For 14 crystals of three elements, we collect here the elastic constant C33 and density as calculated with MACE-MPA-0 using MACE 0.3.16.

| crystal | C33 (GPa) | density (g/cm³) |
|---|---|---|
| InAuTe2 (R3m) | 32.5 | 6.607 |
| NbSn3S8 (R-3m) | 81.2 | 4.124 |
| GeSn2S3 (P-3m1) | 87.7 | 4.804 |
| Zn4Bi2S (P4/mmm) | 96.7 | 6.627 |
| GaInS3 (R-3) | 124.8 | 4.511 |
| In3BiO6 (R3) | 158.7 | 7.660 |
| Ca2Zn5Ni5 (P-3m1) | 161.6 | 6.281 |
| LuYO3 (R3c) | 194.5 | 7.288 |
| Al2NiAg (R-3m) | 215.1 | 6.256 |
| GaFe2Si (P-6m2) | 234.8 | 6.207 |
| NbGaCo2 (P4/mmm) | 254.0 | 8.854 |
| CoRuSn2 (P6/mmm) | 259.1 | 8.930 |
| HfMoP2 (P-3m1) | 365.3 | 8.918 |
| Zr2HfN3 (P-3m1) | 396.4 | 9.255 |

The highest density in the table belongs to Zr2HfN3 (9.255 g/cm³), and the lowest to NbSn3S8 (4.124 g/cm³). Broadly, crystals with a higher elastic constant C33 also tend to have a higher density. Not every crystal follows this pattern. Compare GaInS3 and InAuTe2, whose elastic constant C33 values are 124.8 GPa and 32.5 GPa, respectively. Although the elastic constant C33 of GaInS3 is higher, its density (4.511 g/cm³) is lower than that of InAuTe2 (6.607 g/cm³). The 4 crystals that contain sulfur have a mean density of 5.016 g/cm³, compared with 7.626 g/cm³ for the rest.